For 10 crystals that contain phosphorus, the minimum direct gaps were calculated with PBE using PySCF. The results are given below. All structures were relaxed with PBEsol before these calculations. No calculation is involved in the mean atomic mass, which is determined by the formula.

```
crystal	mean atomic mass (u)	minimum direct gap (eV)
CdP4 (P2_1/c)	47.3	0.39
GaIn2P3 (P3m1)	65.4	0.58
InP (zinc blende)	72.9	0.66
Al3AsP2 (Imm2)	36.3	1.62
Ag5PS4Cl2 (Amm2)	64.1	1.64
PtP2 (Pa-3)	85.7	1.67
Al4AsP3 (Cm)	34.5	1.75
Al5AsP4 (I-4)	33.4	2.00
K5PS4Cl2 (Amm2)	35.5	2.76
BP (zinc blende)	20.9	3.45
```

Crystals with a higher mean atomic mass tend to have a smaller minimum direct gap. The tendency does not hold for PtP2 and CdP4. The mean atomic mass of PtP2 is higher, 85.7 u against 47.3 u, but its minimum direct gap, 1.67 eV, is larger than that of CdP4, 0.39 eV. At 3.45 eV, the minimum direct gap of BP is the largest in the set. That of CdP4, 0.39 eV, is the smallest.